### Formation energy and elastic constant C11 of crystals that contain ruthenium

This table contains 17 crystals that contain ruthenium together with their formation energy and elastic constant C11, each calculated with MACE-MPA-0 as implemented in MACE.

<table>
<tr><th>crystal</th><th>structure</th><th>formation energy (eV/atom)</th><th>C11 (GPa)</th></tr>
<tr><td>Co2NiRu</td><td>P4/mmm</td><td>0.15</td><td>341.6</td></tr>
<tr><td>NiIrRu2</td><td>I4/mmm</td><td>0.07</td><td>474.5</td></tr>
<tr><td>ZnPdRuPb</td><td>P4mm</td><td>0.03</td><td>145.2</td></tr>
<tr><td>Al2RuB6</td><td>R-3m</td><td>0.02</td><td>434.9</td></tr>
<tr><td>Ru2Ge3</td><td>I4/mmm</td><td>−0.08</td><td>132.6</td></tr>
<tr><td>NiRuSi4</td><td>R-3m</td><td>−0.34</td><td>172.1</td></tr>
<tr><td>Co2NiRuSi8</td><td>P4/mmm</td><td>−0.42</td><td>243.7</td></tr>
<tr><td>Al3CuRu</td><td>I4mm</td><td>−0.43</td><td>212.4</td></tr>
<tr><td>NbAlNiRu</td><td>P4mm</td><td>−0.44</td><td>290.3</td></tr>
<tr><td>Ru4Si3Sn</td><td>R3</td><td>−0.45</td><td>321.5</td></tr>
<tr><td>GdRu3Si2</td><td>P6/mmm</td><td>−0.68</td><td>244.7</td></tr>
<tr><td>Al2NiRu</td><td>Heusler</td><td>−0.69</td><td>273.8</td></tr>
<tr><td>NbRu2PbO6</td><td>P4/mmm</td><td>−0.96</td><td>319.4</td></tr>
<tr><td>TaRuPb2O6</td><td>P4/mmm</td><td>−1.76</td><td>270.0</td></tr>
<tr><td>ZrRuPb2O6</td><td>Fm-3m</td><td>−1.85</td><td>273.0</td></tr>
<tr><td>Sr2LaRuO6</td><td>R-3</td><td>−2.52</td><td>197.9</td></tr>
<tr><td>Ca2TiRuO6</td><td>P4/mmm</td><td>−2.53</td><td>260.5</td></tr>
</table>

Within this table, the elastic constant C11 cannot be inferred from the formation energy. The two show no clear trend.